Here are 19 gallium-doped crystals that contain tin with their distance to the site's neighbours and change in volume per atom. The values were calculated with SevenNet-l3i5, using SevenNet 0.13.0.

```
crystal	crystal structure	defect	mean distance to neighbours (Å)	change in volume (%)
Zn3Al2SnO8	Cm	Ga-doped, cell of 28 atoms	1.96	1.2
Sn3N4	P6_3/m	Ga-doped, cell of 28 atoms	1.96	-1.1
GeSn3O8	P2/m	Ga-doped, cell of 24 atoms	2.01	-1.9
SiGeSn2O8	Cmmm	Ga-doped, cell of 48 atoms	2.01	0.1
GeSn2C	Cm	Ga-doped, cell of 36 atoms	2.01	-1.5
Sr2TiSnO6	I4/m	Ga-doped, cell of 40 atoms	2.03	-1.2
Mg2GeSnO6	R3	Ga-doped, cell of 40 atoms	2.04	0.8
HfSn3O8	Pmmm	Ga-doped, cell of 24 atoms	2.04	-1.4
Si5GeSnC5	P3m1	Ga-doped, cell of 48 atoms	2.05	0.9
CdSnO3	Pnma	Ga-doped, cell of 40 atoms	2.06	-0.8
MnSnO3	R3c	Ga-doped, cell of 40 atoms	2.07	-1.9
CdCu2SnS4	I-42m	Ga-doped, cell of 32 atoms	2.33	-1.6
SnC	rock salt	Ga-doped, cell of 32 atoms	2.37	-1.4
Si5Sn	P3m1	Ga-doped, cell of 24 atoms	2.45	1.1
CdCu2SnSe4	I-42m	Ga-doped, cell of 32 atoms	2.47	-1.5
Si4Ge5Sn	I-4	Ga-doped, cell of 30 atoms	2.49	0.6
Si3Ge4Sn	P-43m	Ga-doped, cell of 32 atoms	2.50	-1.2
Si2Sn	Cm	Ga-doped, cell of 36 atoms	2.52	-1.2
Ti6Sn2B	P-62m	Ga-doped, cell of 27 atoms	2.78	-1.3
```

Knowing the distance to the site's neighbours of a crystal here tells you little about its change in volume per atom. The 8 crystals that contain oxygen have a mean distance to the site's neighbours of 2.03 Å, the others one of 2.36 Å. Ga-doped SiGeSn2O8 and Ga-doped HfSn3O8 have nearly the same distance to the site's neighbours (2.01 Å and 2.04 Å), but their change in volume per atom differs clearly: 0.1 % against −1.4 %.